### Results table: volume per atom and density of crystals of three elements

For 13 crystals of three elements, the volume per atom and density were calculated in VASP at the PBE level and are listed below.

| crystal | volume per atom (Å³) | density (g/cm³) |
|---|---|---|
| K3ScI6 (Fm-3m) | 48.4 | 3.17 |
| CsRbCl2 (R-3m) | 40.9 | 2.94 |
| TlCdI3 (Cmcm) | 38.9 | 5.96 |
| Al5InSb6 (Cm) | 31.2 | 4.35 |
| ScNbSe3 (R-3) | 22.6 | 5.51 |
| TiNiF6 (Fm-3m) | 14.7 | 3.11 |
| NiWSi4 (C2/m) | 14.4 | 6.82 |
| Nb6C2N (P312) | 14.1 | 7.80 |
| Co3Ni3Mo2 (P4mm) | 11.8 | 9.62 |
| Ru3WO8 (Cmmm) | 10.9 | 7.80 |
| HfCrN2 (Imm2) | 10.6 | 10.14 |
| Ti2NbN3 (Immm) | 10.0 | 6.38 |
| TaMoB4 (P-6m2) | 9.5 | 9.31 |

Crystals with a larger volume per atom mostly have a lower density, though not in every case. One exception: TlCdI3 has the larger volume per atom (38.9 Å³ against 14.7 Å³ for TiNiF6), yet its density (5.96 g/cm³) is higher than that of TiNiF6 (3.11 g/cm³). Compared with TiNiF6, TlCdI3 has a larger volume per atom, yet it is denser. Its heavier atoms, 139 u on average against 28 u, account for this. Comparing Co3Ni3Mo2 with Ti2NbN3 gives another exception. The volume per atom is larger for Co3Ni3Mo2 (11.8 Å³, compared with 10.0 Å³ for Ti2NbN3), yet the density of Co3Ni3Mo2 is higher (9.62 g/cm³, compared with 6.38 g/cm³ for Ti2NbN3). The higher density of Co3Ni3Mo2 despite its larger volume per atom comes from its heavier atoms, 68 u on average against 38 u for Ti2NbN3. Of the crystals in the table, 3 contain nitrogen. Their mean density is 8.11 g/cm³, compared with 5.86 g/cm³ for the remainder.